Shown below are 10 films with (110) faces with their work function, surface energy and density of states near the Fermi level. All values were calculated with r2SCAN using the unnamed code.

\begin{tabular}{lrrrrr}
\hline
crystal & crystal structure & film & work function (eV) & surface energy (J/m²) & DOS within 0.2 eV of the Fermi level (states/eV per atom) \\
\hline
V8Au(110) & I4/mmm & 6.3 Å & 4.67 & 3.26 & 1.539 \\
ZrOs(110) & CsCl type & 7.0 Å & 4.49 & 2.64 & 0.865 \\
NiW(110) & P4/mmm & 9.4 Å & 4.39 & 3.01 & 0.817 \\
Ti2N(110) & rutile & 13.9 Å & 3.60 & 2.63 & 0.663 \\
Ag4TeSe5(110) & I4/m & 6.2 Å & 5.34 & 0.45 & 0.602 \\
ThSi2(110) & I4\_1/amd & 5.8 Å & 3.66 & 0.99 & 0.544 \\
Y4TaN5(110) & I4 & 5.3 Å & 2.53 & 1.90 & 0.508 \\
SrZn2Ag(110) & P4/mmm & 12.1 Å & 2.92 & 0.38 & 0.480 \\
Al2Cu(110) & antifluorite & 12.3 Å & 4.64 & 1.46 & 0.385 \\
Mg2ZnAg(110) & Heusler & 7.0 Å & 4.05 & 0.87 & 0.380 \\
\hline
\end{tabular}

As a rule, the crystals with the higher surface energy are also those whose density of states near the Fermi level is higher. One counterexample is Al2Cu(110), whose surface energy of 1.46 J/m² is higher than that of Ag4TeSe5(110) (0.45 J/m²), although its density of states near the Fermi level, 0.385 states/eV per atom, is lower than the 0.602 states/eV per atom of Ag4TeSe5(110). Mg2ZnAg(110) and SrZn2Ag(110) also go against the trend. Mg2ZnAg(110) has the higher surface energy of the two, 0.87 J/m² against 0.38 J/m², and still its density of states near the Fermi level is lower, with 0.380 states/eV per atom for Mg2ZnAg(110) and 0.480 states/eV per atom for SrZn2Ag(110).